Crystals of space group P-43m: calculated bulk modulus and shear modulus

The bulk modulus and shear modulus of 10 crystals of space group P-43m are tabulated below. I obtained them from calculations with SevenNet-0, carried out in SevenNet.

```
crystal	bulk modulus (GPa)	shear modulus (GPa)
Ga4As3P	64.0	28.9
Cu4ICl3	53.7	10.1
GaIn3P4	59.0	27.5
Zn3CdS4	66.4	26.1
Zn4S3O	70.2	29.3
Al3InP4	80.6	33.1
Li2Zn3Te4	32.3	13.2
Zn4Te3Se	43.8	15.0
Ga4Sb3P	45.0	16.0
Zn4TeSe3	53.6	18.3
```

No crystal in the table exceeds Al3InP4 in shear modulus (33.1 GPa), and none falls below Cu4ICl3 (10.1 GPa). In general, a higher shear modulus goes with a higher bulk modulus in this set, with some exceptions. One exception is Zn4Te3Se: its shear modulus is higher than that of Cu4ICl3 (15.0 GPa against 10.1 GPa), yet its bulk modulus is lower (43.8 GPa against 53.7 GPa).